### Table of formation energy and net spin moment per atom for crystals of three elements

The formation energy and net spin moment per atom in the following table are calculated values. They were obtained with PBE+U in VASP 6.6.1 for 9 crystals of three elements.

| crystal | structure | formation energy (eV/atom) | net moment per atom (μB) |
|---|---|---|---|
| Eu3In4Ge | I4/mcm | −0.374 | 0.0 |
| Eu5Al2Sb6 | Pbam | −0.807 | 2.7 |
| VCo6O8 | R-3m | −1.493 | 0.1 |
| ScNi2O4 | P-1 | −1.911 | 0.1 |
| V4MnO10 | C2/m | −2.312 | 0.5 |
| MnPO4 | Pnma | −2.450 | 0.7 |
| InNiF5 | Cmcm | −2.491 | 0.0 |
| MnAlF5 | Cmcm | −3.487 | 0.0 |
| Gd3GaO6 | Cmc2_1 | −3.495 | 2.1 |

The formation energy does not follow the net spin moment per atom in any clear way here. With −0.374 eV/atom, the formation energy of Eu3In4Ge is the highest in this table. The formation energy of Gd3GaO6, −3.495 eV/atom, is the lowest. The 3 crystals that contain manganese have a mean formation energy of −2.750 eV/atom, the others one of −1.762 eV/atom.